We calculate the bulk modulus, shear modulus and elastic constant C33 of 6 crystals of space group P3m1 with PET-MAD-S 1.6 in UPET, and the table below gives the results.

\begin{tabular}{lrrr}
\hline
crystal & bulk modulus (GPa) & shear modulus (GPa) & C33 (GPa) \\
\hline
YZnAgP2 & 84.76 & 17.4 & 148.64 \\
ScGa5N6 & 176.51 & 82.4 & 336.44 \\
ZnCdTe2 & 41.47 & 14.0 & 80.50 \\
AlGaBAs3 & 80.84 & 53.5 & 208.02 \\
Mg3Zn3Se2S4 & 61.14 & 24.1 & 106.25 \\
CdSnPbTe3 & 41.72 & 16.8 & 61.89 \\
\hline
\end{tabular}

The shear modulus tends to rise with the elastic constant C33: where the elastic constant C33 is higher, the shear modulus is mostly higher too. YZnAgP2 and Mg3Zn3Se2S4 go against this tendency. The elastic constant C33 of YZnAgP2 is higher (148.64 GPa against 106.25 GPa), yet its shear modulus is lower (17.4 GPa against 24.1 GPa).